### Calculated density and band gap of crystals of space group R3 that contain oxygen

The table below lists the density and band gap of 11 crystals of space group R3 that contain oxygen, as calculated with PBE in VASP. Unlike the other columns, the mean atomic mass is obtained directly from the composition. Volumes calculated with PBE are generally somewhat above the measured values, so the densities are somewhat too low.

```
crystal	mean atomic mass (u)	density (g/cm³)	band gap (eV)
YAl3O6	26.58	4.5	4.93
Li4TaNb3O12	33.97	5.2	3.49
LuAl6GaO12	29.93	5.2	4.60
Sc3Ga3WO12	37.89	5.6	3.27
Al3In3WO12	42.17	6.2	2.63
InCuGe2O6	41.96	6.2	0.00
MnCoSn2O6	44.73	6.2	0.00
Sc2SnPbO6	51.18	6.3	2.31
Zn2WGeO6	48.32	6.4	2.01
BaHfAl2O6	46.58	6.7	4.28
GaBi3O6	79.27	8.6	2.24
```

Of the crystals listed, GaBi3O6 has the highest density, 8.6 g/cm³, and YAl3O6 has the lowest density, 4.5 g/cm³. When the crystals are compared in pairs, the one with the higher mean atomic mass usually also has the higher density. A counterexample is Sc2SnPbO6, whose mean atomic mass (51.18 u) is higher than that of BaHfAl2O6 (46.58 u) but whose density (6.3 g/cm³) is lower than the value for BaHfAl2O6 (6.7 g/cm³). The volume per atom is 13.469 Å³ for Sc2SnPbO6 and 11.557 Å³ for BaHfAl2O6. This difference accounts for the lower density of Sc2SnPbO6, even though its atoms are heavier.